# Computed lattice parameters a of crystals of space group R3c that contain oxygen

The table below lists the lattice parameters a of 10 crystals of space group R3c that contain oxygen, calculated with PET-OMat-S+D3(BJ) in UPET. The mean atomic mass is not a result of the calculations. It follows directly from the formula.

\begin{tabular}{lrr}
\hline
crystal & mean atomic mass (u) & a (Å) \\
\hline
AlGaO3 & 28.9 & 4.91 \\
ZnGeO3 & 37.2 & 5.07 \\
TiVO3 & 29.4 & 5.13 \\
LiTaO3 & 47.2 & 5.14 \\
LiNbO3 & 29.6 & 5.15 \\
ScGaO3 & 32.5 & 5.20 \\
GaInO3 & 46.5 & 5.31 \\
NaNbO3 & 32.8 & 5.53 \\
AgNbO3 & 49.8 & 5.55 \\
BiFeO3 & 62.6 & 5.60 \\
\hline
\end{tabular}

The lattice parameter a and the mean atomic mass broadly rise together. Crystals with a larger lattice parameter a mostly also have a higher mean atomic mass. This does not hold for LiNbO3 and ZnGeO3. Although the lattice parameter a of LiNbO3 is larger (5.15 Å compared with 5.07 Å), its mean atomic mass is lower (29.6 u compared with 37.2 u).

With lattice parameters a of 5.53 Å and 5.55 Å, NaNbO3 and AgNbO3 hardly differ in this respect, whereas their mean atomic masses of 32.8 u and 49.8 u do. At the upper end of the lattice parameter a values is BiFeO3 with 5.60 Å. At the lower end is AlGaO3 with 4.91 Å. Averaged over the 3 crystals that contain niobium, the lattice parameter a is 5.41 Å. For the rest of the table the mean is 5.19 Å.